Computed Poisson's ratio and longitudinal speed of sound of crystals that contain gold

Below are 12 crystals that contain gold. For each, the Poisson's ratio and longitudinal speed of sound were calculated with PBE, using VASP.

```json
[
  {"crystal": "Ti3AuC (Pm-3m)", "Poisson's ratio": 0.2329, "longitudinal speed of sound (km/s)": 6.31},
  {"crystal": "RbKAu2 (Heusler)", "Poisson's ratio": 0.2678, "longitudinal speed of sound (km/s)": 1.92},
  {"crystal": "AuPS4 (I-4)", "Poisson's ratio": 0.2725, "longitudinal speed of sound (km/s)": 3.11},
  {"crystal": "K4AgAuSb2 (C2/m)", "Poisson's ratio": 0.2885, "longitudinal speed of sound (km/s)": 2.61},
  {"crystal": "K4AgAuBi2 (C2/m)", "Poisson's ratio": 0.2918, "longitudinal speed of sound (km/s)": 2.25},
  {"crystal": "Sc2AgAu (Heusler)", "Poisson's ratio": 0.3414, "longitudinal speed of sound (km/s)": 4.09},
  {"crystal": "Ta3Au (Pm-3n)", "Poisson's ratio": 0.3458, "longitudinal speed of sound (km/s)": 4.16},
  {"crystal": "CoAu (P4/mmm)", "Poisson's ratio": 0.3499, "longitudinal speed of sound (km/s)": 3.96},
  {"crystal": "AlInAu (half-Heusler)", "Poisson's ratio": 0.3642, "longitudinal speed of sound (km/s)": 3.54},
  {"crystal": "AgAu7 (Fm-3m)", "Poisson's ratio": 0.4066, "longitudinal speed of sound (km/s)": 3.13},
  {"crystal": "Ti6AgAu (Fm-3m)", "Poisson's ratio": 0.4263, "longitudinal speed of sound (km/s)": 4.49},
  {"crystal": "AuBi2 (fluorite)", "Poisson's ratio": 0.4512, "longitudinal speed of sound (km/s)": 2.52}
]
```

Of all entries, AuBi2 has the highest Poisson's ratio (0.4512). At the other end stands Ti3AuC, with 0.2329. The table gives no sign of a clear link between the longitudinal speed of sound and the Poisson's ratio. We may divide the table into two groups. The 3 crystals that contain potassium have a mean Poisson's ratio of 0.2827. The others have one of 0.3545.